Table of band gaps for crystals that contain selenium

I have now computed band gaps for 11 crystals that contain selenium with HSE06@PBE, running GPAW, and the results are collected in the following table. The starting point was a set of structures relaxed earlier with PBE+D3(BJ). The mean atomic mass in the table is not a calculated result. It follows directly from the formula of each crystal.

```
crystal,mean atomic mass (u),band gap (eV)
SiSeS (Pban),46.4,2.8
AlGa2In3Se6 (Cm),82.1,1.5
W3MoSe8 (P6_3/mmc),106.6,1.3
Ga3In9TeSe6S5 (P31m),83.5,1.3
SbSeS (C2/m),77.6,1.2
W2TeSe3 (P-6m2),122.0,1.1
W3MoTe4Se4 (Cm),122.8,1.0
GaIn3Se3S (Pm),85.4,1.0
Zr2Hf2Se5S3 (P3m1),85.9,0.9
Bi2Sb6Te6Se5S (Pm),117.1,0.7
Bi3SbTe5Se (Cm),146.6,0.4
```

Among these results, Bi3SbTe5Se has the smallest band gap (0.4 eV) and SiSeS the largest band gap (2.8 eV). As far as I can see, the mean atomic mass tends to run against the band gap: where the band gap is larger, the mean atomic mass is usually lower. I note an exception in W2TeSe3 compared with Zr2Hf2Se5S3: its band gap is larger (1.1 eV versus 0.9 eV), while its mean atomic mass is higher (122.0 u versus 85.9 u). The same kind of exception appears for W3MoSe8 and GaIn3Se3S. With 1.3 eV, the band gap of W3MoSe8 is larger than the 1.0 eV of GaIn3Se3S, yet the mean atomic mass of W3MoSe8, 106.6 u, is higher than that of GaIn3Se3S, 85.4 u. Among the crystals that contain antimony, 3 in all, the band gap averages 0.8 eV, against 1.4 eV for the others.